### Minimum direct gaps of crystals of space group I4/mmm

The values below are calculated, not measured. They give the minimum direct gaps of 6 crystals of space group I4/mmm, from revPBE runs in GPAW 26.7.0. We did not relax the structures again. They had been relaxed with PBE before. The mean atomic mass comes from the formula alone, not from the calculations.

| crystal | minimum direct gap (eV) | mean atomic mass (u) |
|---|---|---|
| Sr4Bi2O | 1.10 | 112.1 |
| Sr4Sb2O | 1.21 | 87.1 |
| Sr4As2O | 1.34 | 73.8 |
| Sr2TiO4 | 2.20 | 41.0 |
| Sr2ZrO4 | 3.38 | 47.2 |
| Mg3ZnO4 | 3.49 | 25.3 |

The mean atomic mass and the minimum direct gap tend to move in opposite ways. A higher mean atomic mass usually comes with a smaller minimum direct gap. Among the departures from this tendency is Sr2ZrO4. Its mean atomic mass of 47.2 u exceeds the 41.0 u of Sr2TiO4, whereas its minimum direct gap (3.38 eV) is larger than the 2.20 eV found for Sr2TiO4. Mg3ZnO4 has the largest minimum direct gap in the table, 3.49 eV. Sr4Bi2O has the smallest, 1.10 eV.